Data set on crystals of space group Immm that contain fluorine, with volume per atom and band gap

PBEsol calculations in VASP 6.6.1 gave the volume per atom and band gap listed here for 12 crystals of space group Immm that contain fluorine. The mean atomic mass was derived from the formula alone.

| crystal | mean atomic mass (u) | volume per atom (Å³) | band gap (eV) |
|---|---|---|---|
| NaLi2F3 | 15.6 | 9.595 | 7.47 |
| Sr2CaF6 | 36.6 | 15.082 | 6.88 |
| Na2LiF3 | 18.3 | 11.008 | 6.63 |
| Mg3ZnF8 | 24.2 | 11.097 | 5.36 |
| MgZn3F8 | 31.0 | 11.472 | 3.94 |
| CaZnCd2F8 | 40.2 | 14.499 | 3.35 |
| MgZnCd2F8 | 38.9 | 13.277 | 3.34 |
| Cs3HF2 | 73.0 | 27.495 | 3.16 |
| Cd2HgF6 | 59.9 | 13.472 | 1.84 |
| NaLiCr2F8 | 23.8 | 11.749 | 1.32 |
| AlNiF5 | 25.8 | 11.290 | 0.96 |
| Ag3SF2 | 65.6 | 15.546 | 0.00 |

A tendency showed between volume per atom and mean atomic mass: the two mostly rose together. Against this tendency, Sr2CaF6 had a larger volume per atom than Cd2HgF6 (15.082 Å³ and 13.472 Å³) but a lower mean atomic mass (36.6 u and 59.9 u). In volume per atom, the table spanned 9.595 Å³ (NaLi2F3) to 27.495 Å³ (Cs3HF2).

With PBEsol, calculated band gaps usually come out smaller than the measured values.